Surface energy and mean nearest-neighbour distance for a set of films that contain vanadium

The calculations used PET-OMAD-S in UPET and cover 7 films that contain vanadium. For each, the table gives the surface energy and mean nearest-neighbour distance.

\begin{tabular}{lrrrr}
\hline
crystal & crystal structure & film & surface energy (J/m²) & mean nearest-neighbour distance (Å) \\
\hline
HfVN2(11-20) & P-6m2 & 4.5 Å & 2.3 & 1.9500 \\
VAs(001) & Pnma & 9.4 Å & 1.8 & 2.4266 \\
VWN2(100) & Imm2 & 9.8 Å & 2.9 & 2.0539 \\
V2C(010) & Pbcn & 8.5 Å & 3.5 & 1.9604 \\
TaVC2(110) & P4/mmm & 4.3 Å & 1.6 & 2.0281 \\
TiVSi4(010) & Amm2 & 5.2 Å & 2.1 & 2.4604 \\
VRh8(100) & I4/mmm & 8.0 Å & 2.7 & 2.5711 \\
\hline
\end{tabular}

The mean nearest-neighbour distance does not follow the surface energy in any clear way here. The largest mean nearest-neighbour distance in the table belongs to VRh8(100), at 2.5711 Å, and the smallest mean nearest-neighbour distance to HfVN2(11-20), at 1.9500 Å.